Values of shear modulus, bulk modulus and minimum optical phonon frequency for 12 crystals of space group Amm2 follow. They were calculated with PET-OMat-S in UPET.

\begin{tabular}{lrrr}
\hline
crystal & shear modulus (GPa) & bulk modulus (GPa) & min. optical phonon at Γ (cm⁻¹) \\
\hline
CuAuPt4Sn2 & 30.64 & 155 & 35.7 \\
Ga4In4SbAs7 & 28.01 & 51 & 43.5 \\
SrTiZnNi2 & 20.24 & 52 & 71.0 \\
ZrCo2WO8 & 25.03 & 49 & 75.5 \\
Co5Pd & 83.97 & 174 & 80.7 \\
Co3Pt2Re3 & 118.27 & 251 & 85.2 \\
ScNbSi2 & 38.26 & 111 & 90.7 \\
CoCu & 64.18 & 167 & 92.4 \\
Hf3Ti2NbN6 & 131.16 & 258 & 94.4 \\
IrRu5WMo & 139.71 & 278 & 98.9 \\
Fe2Co2NiPt & 69.81 & 167 & 122.7 \\
MnWB2 & 163.16 & 276 & 202.0 \\
\hline
\end{tabular}

Of all entries, MnWB2 has the highest shear modulus and SrTiZnNi2 the lowest shear modulus, at 163.16 GPa and 20.24 GPa. Bulk modulus and shear modulus tend to rise together. CuAuPt4Sn2 is an exception: its bulk modulus is higher than that of ScNbSi2 (155 GPa against 111 GPa), yet its shear modulus is lower (30.64 GPa against 38.26 GPa).